Here we have 7 crystals of space group Cmmm. For each one, the effective hole mass and band gap were calculated with PBEsol in CP2K. Before these calculations, the crystal structures had been relaxed. The method for that was r2SCAN.

<table>
<tr><th>crystal</th><th>hole mass (mₑ)</th><th>band gap (eV)</th></tr>
<tr><td>ZrHf2SiO8</td><td>2.1</td><td>2.5</td></tr>
<tr><td>ZrHf2TiO8</td><td>2.0</td><td>2.5</td></tr>
<tr><td>ZrHf2GeO8</td><td>1.9</td><td>2.3</td></tr>
<tr><td>HfSiGe2O8</td><td>1.7</td><td>2.2</td></tr>
<tr><td>Hf2SiGeO8</td><td>1.6</td><td>1.5</td></tr>
<tr><td>HfSiGeSnO8</td><td>1.5</td><td>1.9</td></tr>
<tr><td>SiGeSn2O8</td><td>1.4</td><td>1.3</td></tr>
</table>

In the table, ZrHf2SiO8 has the largest effective hole mass. That value is 2.1 mₑ. At the other end sits SiGeSn2O8, with 1.4 mₑ. Put the effective hole mass next to the band gap. Where the effective hole mass is larger, the band gap is mostly larger as well.

Compare Hf2SiGeO8 with HfSiGeSnO8. The effective hole mass is 1.6 mₑ for Hf2SiGeO8 and 1.5 mₑ for HfSiGeSnO8. The band gap is 1.5 eV for Hf2SiGeO8 and 1.9 eV for HfSiGeSnO8. So here the trend breaks, since the band gap of Hf2SiGeO8 is smaller. Look at the 3 crystals that contain zirconium. On average their effective hole mass is 2.0 mₑ. For the rest it is 1.6 mₑ.

Keep in mind that PBEsol tends to give band gaps below the measured values.